**Density, effective hole mass and bulk modulus of crystals that contain germanium**

The table lists the density, effective hole mass and bulk modulus of 9 crystals that contain germanium, as calculated with r2SCAN in VASP. Mean atomic masses are obtained from the formulas alone and were not calculated.

| crystal | structure | density (g/cm³) | hole mass (mₑ) | bulk modulus (GPa) | mean atomic mass (u) |
|---|---|---|---|---|---|
| GeSnO4 | Cmmm | 6.591 | 1.4 | 230.4 | 42.6 |
| BeCdGe2As4 | I-4 | 5.230 | 0.1 | 68.8 | 70.8 |
| GeSiC2 | P-4m2 | 4.664 | 0.4 | 211.9 | 31.2 |
| KGeSb | P6_3mc | 4.020 | 0.3 | 28.5 | 77.8 |
| MgGeAsP | I2_12_12_1 | 3.621 | 0.2 | 66.0 | 50.7 |
| Mg2SiGeAs4 | I-4 | 3.884 | 0.2 | 63.1 | 56.1 |
| Be2SiGeAs2P2 | P1 | 3.775 | 0.3 | 87.8 | 41.3 |
| Sr2HfGeO6 | Fm-3m | 7.057 | 1.2 | 190.6 | 52.2 |
| Be2SiGeAsP3 | P1 | 3.378 | 0.3 | 91.7 | 35.8 |

The effective hole mass is mostly larger where the bulk modulus is higher. An exception is formed by BeCdGe2As4 and KGeSb: the bulk modulus of BeCdGe2As4 (68.8 GPa) is higher than that of KGeSb (28.5 GPa), yet its effective hole mass (0.1 mₑ) is smaller than that of KGeSb (0.3 mₑ). The highest bulk modulus in the table is found for GeSnO4 (230.4 GPa), the lowest for KGeSb (28.5 GPa).